Calculated effective hole mass, effective electron mass and band gap in single layers

The table lists effective hole mass, effective electron mass and band gap for 9 single layers. All values were calculated with r2SCAN in VASP. These calculations start from structures relaxed with r2SCAN+rVV10.

| crystal | hole mass (mₑ) | electron mass (mₑ) | band gap (eV) |
|---|---|---|---|
| MoTe4Br | 0.7 | 0.47 | 1.3 |
| GeSnS3 | 1.6 | 0.51 | 2.2 |
| GeSnSb4Te8 | 0.4 | 0.10 | 0.6 |
| BN | 0.7 | 0.94 | 5.2 |
| Tl2O | 0.3 | 0.13 | 1.2 |
| NiH2O2 | 1.2 | 0.72 | 1.8 |
| Ge2Sb4Te5Se3 | 0.4 | 0.14 | 0.8 |
| WMoO6 | 1.2 | 0.52 | 1.5 |
| MoTeSe | 0.8 | 0.57 | 1.4 |

Where the band gap is larger, the effective hole mass is usually larger too. One exception is BN. Its band gap of 5.2 eV exceeds the 1.5 eV of WMoO6. Its effective hole mass, 0.7 mₑ, is nevertheless smaller than the 1.2 mₑ of WMoO6.